The table collects HSE12s results from VASP 6.6.1 for the density and volume per atom of 7 crystals that contain gallium. Only the mean atomic mass derives from the formula itself, not from the calculations.

| crystal | density (g/cm³) | mean atomic mass (u) | volume per atom (Å³) |
|---|---|---|---|
| Be2GaCuS4 (I-42m) | 3.53 | 35 | 16.428 |
| ZnBeGaCuS4 (I-4) | 3.90 | 42 | 17.861 |
| Li2GaRh (F-43m) | 5.93 | 47 | 13.049 |
| Zn2GaCuS4 (I-42m) | 4.17 | 49 | 19.506 |
| GaP (rock salt) | 5.03 | 50 | 16.631 |
| GaInAs2 (P3m1) | 5.45 | 84 | 25.486 |
| GaInSb2 (P3m1) | 5.60 | 107 | 31.735 |

The data show a broad trend in which the mean atomic mass is higher where the volume per atom is larger. Compared with Li2GaRh, Be2GaCuS4 has a larger volume per atom (16.428 Å³ against 13.049 Å³) but a lower mean atomic mass (35 u against 47 u), contrary to the trend. Of all crystals listed, GaInSb2 shows the largest volume per atom, at 31.735 Å³, while Li2GaRh shows the smallest, at 13.049 Å³. These calculations leave open whether all the crystals can be made, since some of them are known only from theory.